Calculated quantities: minimum direct gap, density and Poisson's ratio. Set: 11 crystals of two elements. Method: PBE. Program: unnamed code.

<table>
<tr><th>crystal</th><th>structure</th><th>minimum direct gap (eV)</th><th>density (g/cm³)</th><th>Poisson's ratio</th></tr>
<tr><td>HfO2</td><td>P4_2/nmc</td><td>4.7</td><td>10.221</td><td>0.39</td></tr>
<tr><td>Rh2O3</td><td>R-3c</td><td>0.8</td><td>7.774</td><td>0.31</td></tr>
<tr><td>Ag2S</td><td>Cmcm</td><td>0.9</td><td>6.056</td><td>0.35</td></tr>
<tr><td>ZrO2</td><td>P2_1/c</td><td>3.7</td><td>5.675</td><td>0.30</td></tr>
<tr><td>Y2O3</td><td>P-3m1</td><td>4.4</td><td>5.449</td><td>0.36</td></tr>
<tr><td>InP</td><td>zinc blende</td><td>0.4</td><td>4.576</td><td>0.28</td></tr>
<tr><td>Ga2S3</td><td>R-3c</td><td>0.5</td><td>4.179</td><td>0.36</td></tr>
<tr><td>GaP</td><td>zinc blende</td><td>1.6</td><td>4.007</td><td>0.23</td></tr>
<tr><td>Al2O3</td><td>Fdd2</td><td>4.3</td><td>3.934</td><td>0.25</td></tr>
<tr><td>Rb2P3</td><td>Fmmm</td><td>0.8</td><td>2.645</td><td>0.27</td></tr>
<tr><td>KF</td><td>rock salt</td><td>6.0</td><td>2.422</td><td>0.26</td></tr>
</table>

Poisson's ratio ranges from 0.23 for GaP to 0.39 for HfO2. Crystals with a higher Poisson's ratio mostly have a higher density as well. Compare Ga2S3 (Poisson's ratio 0.36, density 4.179 g/cm³) with ZrO2 (Poisson's ratio 0.30, density 5.675 g/cm³). Here the crystal with the higher Poisson's ratio has the lower density. Of the crystals in the table, 3 contain phosphorus. Their mean Poisson's ratio is 0.26, compared with 0.32 for the others.